# Electron affinity, ionisation energy and minimum direct gap of films with (110) faces

Using SIESTA with PBE+D3(BJ), I obtained electron affinity, ionisation energy and minimum direct gap for 9 films with (110) faces. These are listed in the table. The crystal structures were relaxed beforehand with PBEsol.

| crystal | crystal structure | film | electron affinity (eV) | ionisation energy (eV) | minimum direct gap (eV) |
|---|---|---|---|---|---|
| In5Sb3P2(110) | – | 12 Å, P at the surface | 4.24 | 4.64 | 0.4 |
| In5Sb3As2(110) | – | 12 Å, As at the surface | 4.00 | 4.55 | 0.6 |
| MgCdSe2(110) | I-42d | 8.5 Å | 3.82 | 6.09 | 2.3 |
| In2AsP(110) | I-42d | 8.5 Å | 3.76 | 5.00 | 1.2 |
| InSb(110) | – | 12 Å, Sb at the surface | 3.70 | 4.39 | 0.7 |
| In5Bi2Sb3(110) | – | 12 Å, Bi at the surface | 3.38 | 3.98 | 0.6 |
| GaAlN2(110) | P4/mmm | 8.3 Å | 3.30 | 4.32 | 1.7 |
| KNaSe(110) | half-Heusler | 7.7 Å | 1.69 | 3.59 | 2.0 |
| C(110) | diamond | 5.0 Å, H-capped | 0.47 | 3.62 | 3.2 |

Crystals with a larger minimum direct gap mostly have a smaller electron affinity. This does not hold for MgCdSe2(110) and In5Bi2Sb3(110). Although MgCdSe2(110) has the larger minimum direct gap (2.3 eV against 0.6 eV), its electron affinity of 3.82 eV is larger than that of In5Bi2Sb3(110), 3.38 eV. The 5 crystals that contain indium have a mean minimum direct gap of 0.7 eV. The others have a mean of 2.3 eV.